The table lists maximum atomic spin moment and density of states near the Fermi level for 11 point defects in crystals that contain cobalt, calculated with PBEsol in VASP.

| crystal | crystal structure | defect | max. spin moment of an atom (μB) | DOS within 0.4 eV of the Fermi level (states/eV per atom) |
|---|---|---|---|---|
| MnCo2Sn | Heusler | Bi-doped, cell of 32 atoms | 3.19 | 0.43 |
| Co7Ag3Rh2 | P3m1 | 4.76% Al | 1.79 | 0.98 |
| CoCuAg2 | Cm | Co-on-Ag antisite (next to 7 Ag, 3 Co and 2 Cu), cell of 24 atoms | 1.75 | 0.95 |
| Co | hcp | 6.25% Ge | 1.56 | 1.02 |
| Co2PBr | P-6m2 | 25% Fe | 1.43 | 0.75 |
| In2CoAu2 | P3m1 | far pair of Cu dopants, cell of 30 atoms | 0.84 | 0.78 |
| BeCo2Si | Heusler | Co-on-Be antisite, cell of 32 atoms | 0.80 | 0.60 |
| Al2Co | CdI2 type | 12.5% Ga | 0.52 | 0.64 |
| NbCo2Ni | P4/mmm | 25% Zr | 0.50 | 0.81 |
| CoSi | CsCl type | 6.25% In | 0.44 | 0.75 |
| Co3W | P6_3/mmc | Cu-doped, cell of 24 atoms | 0.34 | 0.82 |

The maximum atomic spin moment is largest for Bi-doped MnCo2Sn, at 3.19 μB, and smallest for Cu-doped Co3W, at 0.34 μB. Across these crystals, the maximum atomic spin moment gives no clear indication of the density of states near the Fermi level.